### Mean nearest-neighbour distance, density and formation energy of selected crystals of space group P-3m1 that contain carbon

The mean nearest-neighbour distance, density and formation energy of 10 crystals of space group P-3m1 that contain carbon were calculated with PET-OMAD-S, using UPET 0.3.1, and are collected in the table. The mean atomic mass is fixed by the formula and is not an output of the calculations.

| crystal | mean nearest-neighbour distance (Å) | density (g/cm³) | mean atomic mass (u) | formation energy (eV/atom) |
|---|---|---|---|---|
| HfMoCN | 2.22 | 11.2 | 75.11 | -0.5958 |
| Nb4V2C3 | 2.11 | 7.4 | 56.62 | -0.4975 |
| Ti3CN2 | 2.10 | 5.4 | 30.60 | -1.6566 |
| ZrTa5C6 | 2.23 | 13.2 | 89.00 | -0.7569 |
| Sc3C2I | 2.41 | 4.8 | 47.63 | -0.7883 |
| HfTa5C6 | 2.23 | 14.4 | 96.28 | -0.7646 |
| Ta3SiC2 | 2.27 | 12.9 | 99.16 | -0.5485 |
| Ta2NbC3 | 2.21 | 12.4 | 81.81 | -0.6725 |
| NbSiC2 | 2.02 | 5.2 | 36.25 | 0.1669 |
| TiTa5C6 | 2.20 | 13.2 | 85.39 | -0.7538 |

HfTa5C6 has the highest density in the table (14.4 g/cm³) and Sc3C2I the lowest (4.8 g/cm³). On the whole, the mean atomic mass is higher where the density is higher. The tendency does not hold for Ti3CN2 and Sc3C2I. Although Ti3CN2 has the higher density of the two (5.4 g/cm³, 4.8 g/cm³), its mean atomic mass of 30.60 u is lower than the 47.63 u of Sc3C2I. The volume per atom of Sc3C2I is 16.404 Å³, compared with 9.468 Å³ for Ti3CN2. This larger volume outweighs its heavier atoms, so Sc3C2I is the less dense. Averaged over the 5 crystals that contain tantalum, the density is 13.2 g/cm³, against 6.8 g/cm³ for the rest.